Using LDA in Elk, the minimum direct gap and effective hole mass were calculated for 10 crystals of three elements, and these values make up the table below. For the structures, I used geometries that had been relaxed earlier with r2SCAN.

| crystal | structure | minimum direct gap (eV) | hole mass (mₑ) |
|---|---|---|---|
| GaBN2 | P3m1 | 3.4 | 0.727 |
| ScAl3N4 | Pm-3m | 1.9 | 0.424 |
| Th2SeN2 | I4/mmm | 1.8 | 0.395 |
| YGaN2 | P-4m2 | 1.7 | 1.389 |
| CdPbSe2 | P-4m2 | 1.0 | 0.661 |
| TaInPt | half-Heusler | 0.9 | 0.232 |
| ScAlN2 | P4/mmm | 0.6 | 0.271 |
| Al3SbAs2 | P3m1 | 0.5 | 0.213 |
| TaAlPt | half-Heusler | 0.5 | 0.190 |
| NbInPt | half-Heusler | 0.5 | 0.169 |

- There is a tendency in the table for a larger minimum direct gap to go together with a larger effective hole mass, even if not every crystal fits it.
- One exception can be seen when comparing ScAl3N4 with YGaN2. Although ScAl3N4 has the larger minimum direct gap (1.9 eV against 1.7 eV), its effective hole mass of 0.424 mₑ is smaller than that of YGaN2, which is 1.389 mₑ.
- The crystals Th2SeN2 and CdPbSe2 break the pattern as well, since Th2SeN2 combines the larger minimum direct gap of the two (1.8 eV vs. 1.0 eV) with a smaller effective hole mass (0.395 mₑ vs. 0.661 mₑ).
- A mean effective hole mass of 0.197 mₑ is found for the 3 crystals that contain platinum, against 0.583 mₑ for all the others.
- Of all the crystals in the table, YGaN2 has the largest effective hole mass at 1.389 mₑ, while NbInPt has the smallest effective hole mass at 0.169 mₑ.